Calculated formation energy and maximum atomic spin moment of crystals that contain palladium

The table below gives the formation energy and maximum atomic spin moment of 8 crystals that contain palladium. All values were obtained from PBEsol calculations carried out in GPAW 26.7.0. Whether all of these crystals can be prepared is not something the present calculations can decide, and several exist only on paper.

| crystal | structure | formation energy (eV/atom) | max. spin moment of an atom (μB) |
|---|---|---|---|
| MnPd | R-3m | 0.10 | 3.546 |
| FePd2Pt | F-43m | -0.01 | 3.171 |
| FeNiPdPt | Pmm2 | -0.12 | 3.110 |
| Fe7Pd6Pt | P4/mmm | -0.06 | 2.873 |
| Fe3Co2Ni6Pd | Pm | -0.02 | 2.731 |
| Co4NiPd3 | Amm2 | 0.07 | 1.850 |
| Ti2MnAl2FePd2 | P-4m2 | -0.55 | 0.961 |
| Ni2PdPt | Pmm2 | 0.00 | 0.803 |

Within this set, the maximum atomic spin moment does not vary with the formation energy in any systematic way.